Calculated values only: transverse speed of sound and density of 12 crystals of space group Pmn2_1, obtained with MACE 0.3.16 at the MACE-MPA-0+D3(BJ) level.

| crystal | transverse speed of sound (km/s) | density (g/cm³) |
|---|---|---|
| In2SeS | 1.775 | 5.73 |
| GaAlSb2 | 2.301 | 4.90 |
| CdBi2O6 | 2.428 | 7.94 |
| GaAlAs2 | 2.836 | 4.49 |
| ScInO3 | 2.937 | 6.12 |
| HfSnO4 | 3.427 | 8.02 |
| GaAlP2 | 3.581 | 3.24 |
| HfGeO4 | 3.600 | 7.91 |
| ZrGeO4 | 4.032 | 5.57 |
| HfSiO4 | 4.132 | 7.44 |
| ScTiO3 | 4.500 | 4.80 |
| GaAlN2 | 4.764 | 4.73 |

For these entries, density and transverse speed of sound appear unrelated.